A comparison of mean nearest-neighbour distance and formation energy among crystals that contain titanium

The following table summarises calculated mean nearest-neighbour distance and formation energy for 6 crystals that contain titanium, obtained with PBE in SIESTA. Unlike the other columns, the mean atomic mass does not come from the calculations. It is fixed by the formula of each crystal.

```
crystal	structure	mean atomic mass (u)	mean nearest-neighbour distance (Å)	formation energy (eV/atom)
TiO2	rutile	27	1.960	-3.1153
TiVO4	Pmc2_1	27	1.822	-2.7356
LiTiS2	P-3m1	30	2.505	-1.5359
TiNbSiC	R3m	45	2.295	-0.6264
ZrTiPb2O6	R3m	65	2.086	-2.5321
Ti2TaPtSi4	Pmmm	73	2.564	-0.4196
```

Sorting the crystals by mean nearest-neighbour distance reveals a general tendency for the formation energy to be higher where the mean nearest-neighbour distance is larger. The trend does not hold for every pair. For TiO2 the mean nearest-neighbour distance is 1.960 Å, larger than the 1.822 Å of TiVO4, but the formation energy of TiO2 is -3.1153 eV/atom, which is lower than the -2.7356 eV/atom found for TiVO4. Of the crystals listed, Ti2TaPtSi4 has the largest mean nearest-neighbour distance (2.564 Å), while the smallest mean nearest-neighbour distance belongs to TiVO4 (1.822 Å).